Let me start with what is in the table: 11 films with (100) faces and their ionisation energy, electron affinity and minimum direct gap, each value from a SIESTA calculation with PBE+D3. Just so it's clear where the structures come from, they had been relaxed with PBEsol beforehand, not with the method used for these values.

```
crystal,crystal structure,film,ionisation energy (eV),electron affinity (eV),minimum direct gap (eV)
BaSrBi(100),Imm2,5.1 Å,0.6,0.35,0.287
Sr2Ca2Bi2O(100),Imm2,9.6 Å,2.4,1.84,0.538
Al2O3(100),C2/m,11.5 Å,7.0,2.55,4.541
Zn5Te4Se(100),Imm2,6.4 Å,5.2,3.31,2.073
Mg2SiSnN4(100),I-4,4.7 Å,4.3,3.38,1.019
In5Sb2P3(100),I-4m2,4.3 Å,4.6,3.50,1.118
Al2In3As5(100),Imm2,4.2 Å,5.3,3.52,1.732
SiGeSn(100),Imm2,"8.3 Å, H-capped",4.4,3.59,0.830
In5SbAs4(100),I-4m2,8.8 Å,4.6,3.82,0.824
Al3Ga2As3P2(100),Imm2,7.9 Å,5.1,4.06,1.549
Cd2HgF6(100),Immm,7.7 Å,7.0,4.58,2.376
```

There's a trend here: go to a higher ionisation energy and the minimum direct gap tends to be larger too. Not every pair fits. With 4.6 eV, In5SbAs4(100) has a higher ionisation energy than Mg2SiSnN4(100) (4.3 eV), and still its minimum direct gap of 0.824 eV is smaller than that of Mg2SiSnN4(100), 1.019 eV. If we look down the minimum direct gap column, Al2O3(100) has the largest minimum direct gap, 4.541 eV, while BaSrBi(100) has the smallest minimum direct gap, 0.287 eV. On average, the 3 crystals that contain aluminium come to a minimum direct gap of 2.607 eV, while the remaining crystals average 1.133 eV.